Computed values of elastic constant C33, Young's modulus and density for crystals that contain vanadium

UPET calculations at the PET-MAD-S 1.6 level were carried out for 14 crystals that contain vanadium, and the resulting elastic constant C33, Young's modulus and density are tabulated below.

```
crystal,structure,C33 (GPa),Young's modulus (GPa),density (g/cm³)
ScVC2,R-3m,482,407.10,4.7
VInSi2O8,I-4m2,451,226.36,4.8
Ti2VSiC2,P6_3mc,318,305.59,4.8
VN,wurtzite,416,111.28,5.1
Zr4VC5,R-3m,423,383.88,6.4
NbVBC,P3m1,492,429.00,6.6
HfV4C3,P6_3/mmc,358,90.72,7.7
Nb7V,I4/mmm,158,40.16,8.2
Ti2Ta2VC5,R-3m,387,390.27,9.2
HfNbVN3,I4mm,435,307.69,9.5
Hf2Nb2VC5,R3m,451,416.71,9.6
Ta2V3CN4,I4/mmm,571,364.59,10.1
Ta2Nb3VN6,P3m1,732,523.29,10.2
Ta5VN6,P-6,620,407.71,12.9
```

The highest elastic constant C33 in the table is found for Ta2Nb3VN6 (732 GPa), the lowest for Nb7V (158 GPa). The Young's modulus is mostly higher where the elastic constant C33 is higher. This tendency is not followed by VInSi2O8 and Ti2Ta2VC5. Although VInSi2O8 has the higher elastic constant C33 (451 GPa against 387 GPa), its Young's modulus is lower (226.36 GPa against 390.27 GPa). Although VN and Zr4VC5 have almost equal elastic constants C33, 416 GPa and 423 GPa, their Young's moduli are clearly different, at 111.28 GPa and 383.88 GPa. The mean elastic constant C33 amounts to 578 GPa among the 4 crystals that contain tantalum and to 398 GPa among the rest.